## Platinum vacancies, defect formation energy, maximum shift of a host atom and outward shift of the neighbours

Below are the defect formation energy, maximum shift of a host atom and outward shift of the neighbours for 10 platinum vacancies. I computed every value with PET-OMAD-S in UPET.

```
crystal  crystal structure                                                                                         defect  defect formation energy (eV)  max. shift of a host atom (Å)  mean outward shift of neighbours (Å)
AlPtMo6               Pm-3                                                                   Pt vacancy, cell of 31 atoms                         4.220                           0.05                                -0.047
Pt7Sb                Fm-3m                                                   Pt vacancy (next to 12 Pt), cell of 31 atoms                         1.162                           0.06                                -0.056
LiPt               WC type                                                                   Pt vacancy, cell of 35 atoms                         2.543                           0.06                                -0.028
Pt5Rh3              I4/mmm  Pt vacancy (next to 8 Pt and 4 Rh), −0.5% biaxial strain in the (001) plane, cell of 31 atoms                         1.192                           0.06                                -0.051
Al3Pt2               P-3m1                                                                   Pt vacancy, cell of 44 atoms                         3.161                           0.08                                -0.026
Ga3Pt5                Cmmm                                           Pt vacancy (next to 6 Ga and 6 Pt), cell of 31 atoms                         0.226                           0.10                                -0.051
AgPt3                 Cmmm            Pt vacancy (site 1 of 2), +0.5% biaxial strain in the (110) plane, cell of 31 atoms                         1.348                           0.13                                -0.029
BaPtP                P2_13                                                                   Pt vacancy, cell of 23 atoms                         1.825                           0.16                                 0.162
Al2CuPt             P4/mmm                                                                   Pt vacancy, cell of 31 atoms                         1.817                           0.20                                -0.017
BaPtSi               P2_13                                                                   Pt vacancy, cell of 23 atoms                         2.825                           0.24                                 0.178
```

Where the outward shift of the neighbours is larger, the maximum shift of a host atom is usually larger too. The rule is not strict. One exception is the Pt vacancy in LiPt: its outward shift of the neighbours is larger than that of the Pt vacancy in Ga3Pt5 (-0.028 Å against -0.051 Å), yet its maximum shift of a host atom is smaller (0.06 Å against 0.10 Å). I get the smallest outward shift of the neighbours for the Pt vacancy in Pt7Sb (-0.056 Å) and the largest outward shift of the neighbours for the Pt vacancy in BaPtSi (0.178 Å). Defect energies are for neutral defects, with atoms exchanged with the pure elements.